## Calculated density, band gap and mean nearest-neighbour distance of crystals that contain zinc

This table holds 12 crystals that contain zinc. For each one it gives the density, band gap and mean nearest-neighbour distance, as calculated with PBEsol+D3 in SIESTA.

| crystal | structure | density (g/cm³) | band gap (eV) | mean nearest-neighbour distance (Å) |
|---|---|---|---|---|
| ZnCd2Te3 | Pm | 5.914 | 0.931 | 2.695 |
| ZnHgTeSe | Pmm2 | 6.930 | 0.000 | 2.570 |
| MgZnCl4 | C2/m | 3.097 | 4.666 | 2.465 |
| ZnSnP2 | I-42d | 4.623 | 1.005 | 2.393 |
| K3ZnH5 | I4/mcm | 2.141 | 3.524 | 2.104 |
| K2Zn6O7 | P4_2/mnm | 5.038 | 0.837 | 2.030 |
| ZnF2 | rutile | 4.986 | 3.862 | 2.003 |
| Mg3Zn2CdO6 | Cm | 4.556 | 1.536 | 1.987 |
| MgZn2CdO4 | Amm2 | 5.193 | 0.743 | 1.981 |
| MgZn2CdO4 | Pm | 5.211 | 0.863 | 1.978 |
| MgZn2O3 | Cm | 4.777 | 1.490 | 1.966 |
| ZnO2 | Pa-3 | 5.659 | 2.296 | 1.686 |

MgZnCl4 has the largest band gap in the table, 4.666 eV. ZnHgTeSe has the smallest, 0.000 eV. The table shows a trend. When the band gap is larger, the density is mostly lower. Compare ZnCd2Te3 and MgZn2CdO4 (Amm2): band gap 0.931 eV and 0.743 eV, density 5.914 g/cm³ and 5.193 g/cm³. Here the crystal with the larger band gap has the higher density, against the trend. A further case does not fit either. For ZnF2 the band gap is 3.862 eV, and for Mg3Zn2CdO6 it is 1.536 eV. The band gap of ZnF2 is therefore larger. Its density, however, is higher: 4.986 g/cm³ for ZnF2 and 4.556 g/cm³ for Mg3Zn2CdO6.